This table gives the volume per atom and density of 7 crystals of space group P6_3/mmc that contain tin. The values are results of calculations with PET-OMat-S in UPET 0.3.1. The mean atomic mass is not a result of the calculations. It follows directly from the formula.

```
crystal  volume per atom (Å³)  density (g/cm³)  mean atomic mass (u)
MnCoSn                   14.8            8.671                    78
Ti2SnC                   15.1            6.241                    57
Hf2SnC                   17.5           11.559                   122
Zr2SnC                   18.2            7.144                    78
Ti2Sn                    18.4            6.446                    71
Au3Sn                    20.1           14.674                   177
LaCuSn                   25.1            7.095                   107
```

Among these crystals, the density of Au3Sn is highest, namely 14.674 g/cm³. That of Ti2SnC is lowest, namely 6.241 g/cm³. On the whole, the mean atomic mass is higher where the density is higher. This is a tendency, not a law. MnCoSn is an exception. Its density is higher than that of LaCuSn (8.671 g/cm³ against 7.095 g/cm³). Yet its mean atomic mass, 78 u, is lower than that of LaCuSn, 107 u. The atoms of LaCuSn are heavier than those of MnCoSn. Even so, LaCuSn is less dense. Each atom takes up more room, with 25.1 Å³ against 14.8 Å³. This fully accounts for the difference. In the series Ti2SnC 6.241 g/cm³, Zr2SnC 7.144 g/cm³, Hf2SnC 11.559 g/cm³, one element is replaced by the next one down its group. With each step, the density increases.